We have now calculated the formation energy, maximum zone-centre phonon frequency without LO shift and minimum optical phonon frequency for 8 crystals that contain magnesium, using MACE-MPA-0 in MACE, and the results are collected in the table. We did not calculate the mean atomic mass. It is simply worked out from the formula.

```
crystal     structure  mean atomic mass (u)  formation energy (eV/atom)  max. phonon at Γ, no LO shift (cm⁻¹)  min. optical phonon at Γ (cm⁻¹)
MgIn4P4O        P-43m                  62.3                      0.0186                                 392.8                           −99.14
CaMgNb2P4      P4/mmm                  46.8                     −0.5840                                 420.2                           −86.21
MgZnCd2Se4     P222_1                  78.8                     −0.8062                                 278.3                            39.89
MgAl2N2          R-3m                  21.3                     −0.9566                                 634.2                           146.51
Mg6ZnGeSe8       C2/m                  57.2                     −0.9991                                 284.6                            37.98
MgCuO2           Amm2                  30.0                     −1.6793                                 449.9                           124.29
Y2MgGeO6       P4/mmm                  37.1                     −2.7193                                 805.1                          −124.60
Eu2MgO3          Immm                  62.7                     −2.7365                                 387.4                          −168.61
```

Y2MgGeO6 comes out on top for maximum zone-centre phonon frequency without LO shift with 805.1 cm⁻¹, while MgZnCd2Se4 sits at the bottom with 278.3 cm⁻¹. On the whole, the maximum zone-centre phonon frequency without LO shift goes down as the mean atomic mass goes up, although some crystals may not fit the trend. A case that breaks the pattern is MgIn4P4O next to Mg6ZnGeSe8. Its mean atomic mass is higher, 62.3 u compared with 57.2 u, and still its maximum zone-centre phonon frequency without LO shift is higher, 392.8 cm⁻¹ compared with 284.6 cm⁻¹.

Where the table gives a negative frequency, the frequency is really imaginary, so that structure is not stable in the form shown.